# Films that contain cobalt: maximum atomic spin moment and density of states near the Fermi level

This entry holds the maximum atomic spin moment and density of states near the Fermi level of 6 films that contain cobalt, as calculated with LDA (VWN) in FLEUR MaX-R8.1. Before these calculations, all structures were relaxed with PBE.

| crystal | crystal structure | film | max. spin moment of an atom (μB) | DOS within 0.2 eV of the Fermi level (states/eV per atom) |
|---|---|---|---|---|
| Co5Ir2(0001) | – | 14 Å, Ir at the surface | 1.676 | 1.100 |
| Co4Rh(10-10) | – | 11 Å, Rh at the surface | 1.721 | 1.102 |
| Fe3Co2(001) | – | 9 Å, Co at the surface | 2.447 | 1.544 |
| Co2Pd(10-10) | CdI2 type | 11.4 Å | 1.938 | 1.141 |
| CoRh(11-20) | R-3m | 7.9 Å | 1.934 | 1.601 |
| CoPd3(111) | Cu3Au type | 6.7 Å | 2.157 | 1.631 |

The largest maximum atomic spin moment in the table belongs to Fe3Co2(001) (2.447 μB), the smallest to Co5Ir2(0001) (1.676 μB). On the whole, the maximum atomic spin moment rises with the density of states near the Fermi level: where the density of states near the Fermi level is higher, the maximum atomic spin moment is mostly larger too. The tendency does not hold for CoRh(11-20) and Fe3Co2(001). Although CoRh(11-20) has the higher density of states near the Fermi level, 1.601 states/eV per atom compared with 1.544 states/eV per atom, its maximum atomic spin moment of 1.934 μB is smaller than the 2.447 μB of Fe3Co2(001).